Listed below are the defect formation energy and density of states near the Fermi level of 10 lithium interstitials. All values were calculated with PBEsol using GPAW 26.7.0.

```
crystal      crystal structure                             defect  defect formation energy (eV)  DOS within 0.4 eV of the Fermi level (states/eV per atom)
YAs                  rock salt  Li interstitial, cell of 33 atoms                           0.4                                                       0.14
ZnGeAs2                    R3m  Li interstitial, cell of 29 atoms                          -0.9                                                       0.17
Si2GeC                   P-4m2  Li interstitial, cell of 33 atoms                           0.5                                                       0.19
LiAl                     Fd-3m  Li interstitial, cell of 33 atoms                           2.0                                                       0.22
Si3Ge2Sn2C3                R3m  Li interstitial, cell of 31 atoms                           0.5                                                       0.13
Li                         fcc  Li interstitial, cell of 37 atoms                           0.8                                                       0.47
Si4Ge2SnC3                 R3m  Li interstitial, cell of 31 atoms                           0.9                                                       0.20
SiGe2Sn                   P3m1  Li interstitial, cell of 37 atoms                          -0.3                                                       0.14
WS3                       Imma  Li interstitial, cell of 33 atoms                          -1.8                                                       0.49
InB2AsP2                 I-4m2  Li interstitial, cell of 31 atoms                           1.0                                                       0.15
```

The defect formation energy and the density of states near the Fermi level do not appear to be related in any clear way here. The energies listed are for neutral defects. Atoms are taken as exchanged with the pure elements.